# Calculated formation energies of crystals that contain molybdenum

For 8 crystals that contain molybdenum, the formation energies given below were calculated with PBEsol, using SIESTA 5.4.2. Values of the mean atomic mass were not calculated but follow from the composition stated in the formula.

| crystal | mean atomic mass (u) | formation energy (eV/atom) |
|---|---|---|
| MoSi2C3 (P6_3mc) | 31.4 | 0.1115 |
| Al5Mo (P6_322) | 38.5 | −0.2372 |
| Ti4MoN3 (P6_3/mmc) | 41.2 | −1.6341 |
| ZrTaMoSi6 (P2) | 59.6 | −0.5934 |
| W3MoS12 (P4) | 64.5 | −0.4895 |
| Al5AgWMo (P4/mmm) | 65.3 | −0.0780 |
| Mo6As5P (P-62m) | 81.8 | −0.3025 |
| AgMo3 (P4/mmm) | 98.9 | 0.4288 |

In this table the formation energy and the mean atomic mass show no clear relation. AgMo3 has the highest formation energy in the table, 0.4288 eV/atom. The lowest value, −1.6341 eV/atom, belongs to Ti4MoN3.